Calculated maximum atomic spin moment and distance to the site's neighbours of zinc-doped crystals

Shown below are 10 zinc-doped crystals with their maximum atomic spin moment and distance to the site's neighbours. All values were calculated with PBEsol using VASP 6.6.1.

| crystal | crystal structure | defect | max. spin moment of an atom (μB) | mean distance to neighbours (Å) |
|---|---|---|---|---|
| Co | hcp | Zn-doped, cell of 36 atoms | 1.599 | 2.4815 |
| Al2CoO4 | spinel | Zn-doped, cell of 28 atoms | 2.514 | 1.9490 |
| BaFe2S4 | P6_322 | Zn-doped, cell of 28 atoms | 2.788 | 2.2917 |
| MgAlInO4 | R3m | Zn-doped, cell of 28 atoms | 0.191 | 1.9969 |
| AlN | wurtzite | Zn-doped, cell of 48 atoms | 0.211 | 2.0051 |
| NiPd | R-3m | Zn-doped, cell of 32 atoms | 0.797 | 2.6547 |
| ScAl3O6 | R3 | Zn-doped, cell of 40 atoms | 0.098 | 2.0984 |
| NaF | rock salt | Zn-doped, cell of 32 atoms | 0.361 | 2.3546 |
| Fe2As | P4/nmm | Zn-doped, cell of 24 atoms | 1.973 | 2.5285 |
| Li2AlGaO4 | C2/m | Zn-doped, cell of 32 atoms | 0.133 | 2.0369 |

The maximum atomic spin moment ranges from 0.098 μB for Zn-doped ScAl3O6 to 2.788 μB for Zn-doped BaFe2S4. There is no obvious connection here between the maximum atomic spin moment and the distance to the site's neighbours.